None of the numbers below were measured. The ionisation energy, minimum direct gap, energy above the bulk and mean nearest-neighbour distance of these 13 single layers were calculated with PBE+D3 in SIESTA.

```
crystal       ionisation energy (eV)  minimum direct gap (eV)  energy above the bulk (J/m²)  mean nearest-neighbour distance (Å)
BiSbTe3                        5.210                     1.08                          0.40                                3.095
SnO                            5.244                     2.67                          0.37                                2.186
LaBiS2O                        5.263                     0.92                          0.75                                2.540
Bi2Sb2Te3Se3                   5.362                     1.06                          0.43                                2.943
BaSnF4                         5.438                     4.60                          0.29                                2.368
InAgI4                         5.569                     0.86                          0.25                                2.972
Sb2S3                          5.885                     1.08                          0.38                                2.746
GaS                            6.112                     2.72                          0.34                                2.368
SiS2                           6.199                     3.31                          0.29                                2.163
CdBiClO2                       6.624                     3.15                          0.91                                2.268
MgBr2                          7.210                     5.13                          0.26                                2.704
CaCdCl4                        8.006                     4.32                          0.26                                2.693
MgCl2                          8.285                     6.28                          0.22                                2.535
```

Crystals with a higher ionisation energy tend to have a larger minimum direct gap as well, though not in every case. Compare InAgI4 with SnO. InAgI4 has a higher ionisation energy, 5.569 eV against 5.244 eV, and still its minimum direct gap, at 0.86 eV, is smaller than that of SnO, at 2.67 eV.

The comparison of GaS with BaSnF4 also goes against the trend. The ionisation energy of GaS is higher (6.112 eV versus 5.438 eV), while its minimum direct gap (2.72 eV) is smaller than that of BaSnF4 (4.60 eV). Although the ionisation energy of Bi2Sb2Te3Se3 (5.362 eV) is close to that of BaSnF4 (5.438 eV), the two differ clearly in minimum direct gap: 1.06 eV for Bi2Sb2Te3Se3, 4.60 eV for BaSnF4. MgCl2 has the largest minimum direct gap in the table, at 6.28 eV, and InAgI4 the smallest, at 0.86 eV. On average, the minimum direct gap is 1.07 eV for the 3 crystals that contain antimony and 3.40 eV for the others.